Below are 8 films with (110) faces with their mean nearest-neighbour distance and surface energy. All values are calculated: LDA, run in GPAW 26.7.0.

```
crystal,crystal structure,film,mean nearest-neighbour distance (Å),surface energy (J/m²)
ZrTiN2(110),P4/mmm,4.4 Å,2.083,1.69
Ga2S3(110),Imm2,13.7 Å,2.231,0.59
CaO(110),rock salt,13.3 Å,2.279,1.78
SrF2(110),fluorite,6.0 Å,2.398,0.74
NbP(110),I4_1md,8.2 Å,2.445,2.64
Ga2CoRu(110),P4/mmm,6.2 Å,2.451,2.00
NbMo(110),I4_1/amd,6.7 Å,2.661,3.01
Nb(110),bcc,11.5 Å,2.739,2.44
```

The surface energy and the mean nearest-neighbour distance tend to rise together in this table. One exception: ZrTiN2(110) has a higher surface energy than Ga2S3(110), 1.69 J/m² against 0.59 J/m², but its mean nearest-neighbour distance is smaller, 2.083 Å against 2.231 Å. 3 crystals contain niobium. Their surface energy averages 2.70 J/m², against 1.36 J/m² for the remaining ones.